Calculations with vdW-DF-cx in VASP provided the net spin moment per atom, density of states near the Fermi level and degree of spin polarisation near the Fermi level of 9 crystals that contain cobalt, which are summarized in the table below. The crystal structures used here had been relaxed beforehand with PBE.

```json
[
  {"crystal": "Fe2CoPd (P4/mmm)", "net moment per atom (μB)": 1.92, "DOS within 0.2 eV of the Fermi level (states/eV per atom)": 0.76, "degree of spin polarisation (%)": 61.16},
  {"crystal": "Fe5Co2Ni2Pd (P4/mmm)", "net moment per atom (μB)": 1.87, "DOS within 0.2 eV of the Fermi level (states/eV per atom)": 1.18, "degree of spin polarisation (%)": 74.97},
  {"crystal": "Fe7CoN2 (P4/mmm)", "net moment per atom (μB)": 1.85, "DOS within 0.2 eV of the Fermi level (states/eV per atom)": 1.12, "degree of spin polarisation (%)": 45.93},
  {"crystal": "FeCoC2 (Pmc2_1)", "net moment per atom (μB)": 0.71, "DOS within 0.2 eV of the Fermi level (states/eV per atom)": 0.58, "degree of spin polarisation (%)": 21.96},
  {"crystal": "Ga2FeCo (Pmc2_1)", "net moment per atom (μB)": 0.67, "DOS within 0.2 eV of the Fermi level (states/eV per atom)": 0.86, "degree of spin polarisation (%)": 50.79},
  {"crystal": "Al2FeCo (Pmc2_1)", "net moment per atom (μB)": 0.55, "DOS within 0.2 eV of the Fermi level (states/eV per atom)": 0.88, "degree of spin polarisation (%)": 47.52},
  {"crystal": "Ba2CoMoO6 (Fm-3m)", "net moment per atom (μB)": 0.30, "DOS within 0.2 eV of the Fermi level (states/eV per atom)": 0.47, "degree of spin polarisation (%)": 99.83},
  {"crystal": "FeCoB2 (Pmc2_1)", "net moment per atom (μB)": 0.27, "DOS within 0.2 eV of the Fermi level (states/eV per atom)": 0.58, "degree of spin polarisation (%)": 61.29},
  {"crystal": "Al2CoCu (P4/mmm)", "net moment per atom (μB)": 0.09, "DOS within 0.2 eV of the Fermi level (states/eV per atom)": 0.43, "degree of spin polarisation (%)": 0.31}
]
```

There is a general tendency for the net spin moment per atom to be larger in crystals whose density of states near the Fermi level is higher. Against this trend, Fe7CoN2 has a higher density of states near the Fermi level than Fe2CoPd (1.12 states/eV per atom versus 0.76 states/eV per atom), and still the net spin moment per atom of Fe7CoN2 is smaller: 1.85 μB against 1.92 μB. A further exception appears for Al2FeCo and FeCoC2. Here Al2FeCo has a higher density of states near the Fermi level, 0.88 states/eV per atom compared with 0.58 states/eV per atom, but a net spin moment per atom that is smaller, 0.55 μB compared with 0.71 μB. The net spin moment per atom ranges from 0.09 μB for Al2CoCu to 1.92 μB for Fe2CoPd.